**Crystals of space group Cmmm that contain platinum: mean nearest-neighbour distance and density**

Using UPET with PET-OMat-S, the mean nearest-neighbour distance and density of 18 crystals of space group Cmmm that contain platinum were calculated, and they are listed in the following table. The column for mean atomic mass follows from the formula of each crystal and does not depend on the calculations.

| crystal | mean atomic mass (u) | mean nearest-neighbour distance (Å) | density (g/cm³) |
|---|---|---|---|
| Al8CoCuPt2 | 60.7 | 2.51 | 6.023 |
| Al4CuPt | 61.1 | 2.54 | 5.949 |
| Al3Pt | 69.0 | 2.63 | 7.399 |
| Al2GaCo2Pt | 72.8 | 2.51 | 9.375 |
| Fe7Pt | 73.2 | 2.46 | 9.850 |
| ZnPt3O6 | 74.7 | 2.03 | 10.705 |
| Mn2Ni5Pt | 74.8 | 2.52 | 10.399 |
| Fe9Pd2Pt | 75.9 | 2.62 | 9.725 |
| Al6NiPt2Ru3 | 76.2 | 2.57 | 9.261 |
| CoNi9Pt2 | 81.4 | 2.49 | 11.569 |
| Ta2Al4CuPt | 91.1 | 2.75 | 9.585 |
| Fe7NiPt8 | 125.6 | 2.62 | 16.012 |
| FeNiPt2 | 126.2 | 2.64 | 15.835 |
| Ag3Pt | 129.7 | 2.82 | 12.562 |
| LaZn2Pt3 | 142.5 | 2.74 | 12.782 |
| CaAgPt4 | 154.7 | 2.71 | 13.114 |
| FePt3 | 160.3 | 2.75 | 17.866 |
| AgPt3 | 173.3 | 2.79 | 18.061 |

- The mean nearest-neighbour distance ranges from 2.03 Å for ZnPt3O6 to 2.82 Å for Ag3Pt.
- As a tendency, the mean atomic mass increases with the mean nearest-neighbour distance, so crystals with a larger mean nearest-neighbour distance mostly show a higher mean atomic mass.
- The tendency does not hold for Al3Pt and CoNi9Pt2. Although the mean nearest-neighbour distance of Al3Pt is larger (2.63 Å against 2.49 Å), its mean atomic mass is lower (69.0 u against 81.4 u).
- A similar mean nearest-neighbour distance does not mean a similar mean atomic mass here: Al3Pt and Fe7NiPt8 have 2.63 Å and 2.62 Å, but 69.0 u and 125.6 u.